Minimum direct gap and effective electron mass of crystals that contain germanium

For 6 crystals that contain germanium we calculated the minimum direct gap and effective electron mass with LDA, using PySCF 2.15.1, and the results are collected in the table below. Each structure was first relaxed with r2SCAN+rVV10, and these calculations started from the result. Unlike the other columns, the mean atomic mass comes straight from the chemical formula and was not calculated.

```
crystal,minimum direct gap (eV),mean atomic mass (u),electron mass (mₑ)
GeSnS4 (P-3m1),1.1,53.3,0.38
Ge2TeSe (Pmc2_1),0.7,88.0,0.23
Ge4TeSe3 (P2_1/m),0.6,81.9,0.22
GeBi3SbS7 (P3m1),0.5,87.1,0.23
GeBi3SbTe7 (P3m1),0.4,142.9,0.13
Ge2Sb2S5 (P-3m1),0.4,61.0,0.22
```

On the whole, crystals with a larger effective electron mass also tend to have a larger minimum direct gap, although the trend is not without exceptions. GeBi3SbS7 and Ge4TeSe3 run against this tendency. Although the effective electron mass of GeBi3SbS7 is larger, 0.23 mₑ as against 0.22 mₑ, its minimum direct gap (0.5 eV) is smaller than that of Ge4TeSe3 (0.6 eV).